### Bulk modulus, transverse speed of sound and volume per atom of crystals that contain lead

The table below lists the bulk modulus, transverse speed of sound and volume per atom of 15 crystals that contain lead, all calculated with SevenNet-l3i5 in SevenNet.

```
crystal	bulk modulus (GPa)	transverse speed of sound (km/s)	volume per atom (Å³)
Ca3La3Pb2 (R-3m)	32	1.51	33.301
TaPb2BiS6 (C2/m)	53	1.40	25.593
Mg2PbO4 (spinel)	108	2.72	12.451
BaSn2PbO6 (Pmm2)	125	3.16	14.521
Pb2SeS (R-3m)	48	1.73	28.583
YTaPb2S6 (C2/m)	63	1.82	24.743
Sr3PbO (Pm-3m)	33	1.86	28.453
TaRuPb2O6 (Fm-3m)	177	2.66	13.212
Mg4SnPbO8 (F-43m)	121	3.05	12.044
CdPbSe2 (R-3m)	58	1.68	26.645
PbSb2O6 (R3)	36	1.64	15.243
HfSnPb4Sb2O13 (Cm)	127	2.81	14.803
MoPb3O8 (Immm)	88	2.07	14.729
MgSnPb4S6 (P2/m)	55	1.98	25.227
NbRuPb2O6 (P4/mmm)	162	2.68	13.404
```

If you compare two crystals from the table, the one with the higher bulk modulus usually has the smaller volume per atom. Compare CdPbSe2 with PbSb2O6. Although CdPbSe2 has a higher bulk modulus (58 GPa versus 36 GPa), its volume per atom is larger (26.645 Å³ versus 15.243 Å³).

A further exception is HfSnPb4Sb2O13 compared with Mg2PbO4: HfSnPb4Sb2O13 has the higher bulk modulus (127 GPa against 108 GPa), yet its volume per atom is larger (14.803 Å³ against 12.451 Å³). The mean bulk modulus is 109 GPa among the 9 crystals that contain oxygen and 52 GPa among the rest. The bulk modulus spans the range from 32 GPa for Ca3La3Pb2 to 177 GPa for TaRuPb2O6.